## Computed formation energy, density, lattice parameter c and mean nearest-neighbour distance for a set of crystals of space group Cc that contain sulfur

Listed below are 6 crystals of space group Cc that contain sulfur, each with its formation energy, density, lattice parameter c and mean nearest-neighbour distance as calculated with PET-OMAD-S+D3(BJ) in UPET.

| crystal | formation energy (eV/atom) | density (g/cm³) | c (Å) | mean nearest-neighbour distance (Å) |
|---|---|---|---|---|
| Al2S3 | -1.131 | 2.48 | 6.897 | 2.217 |
| ZnSiS3 | -0.763 | 3.27 | 6.003 | 2.130 |
| Ga2S3 | -0.788 | 3.87 | 6.919 | 2.237 |
| AlAgSeS | -0.642 | 4.75 | 6.603 | 2.329 |
| BaSeS | -1.489 | 4.78 | 8.973 | 2.578 |
| Cd3Se2S | -0.540 | 5.59 | 7.265 | 2.535 |

With 2.578 Å, BaSeS has the largest mean nearest-neighbour distance in the table, and ZnSiS3 has the smallest, at 2.130 Å. Broadly, the mean nearest-neighbour distance and the density move in the same direction: the larger the one, the higher the other, with some exceptions. An exception appears with Al2S3 and ZnSiS3. Although Al2S3 has the larger mean nearest-neighbour distance (2.217 Å against 2.130 Å), its density of 2.48 g/cm³ is lower than the 3.27 g/cm³ of ZnSiS3.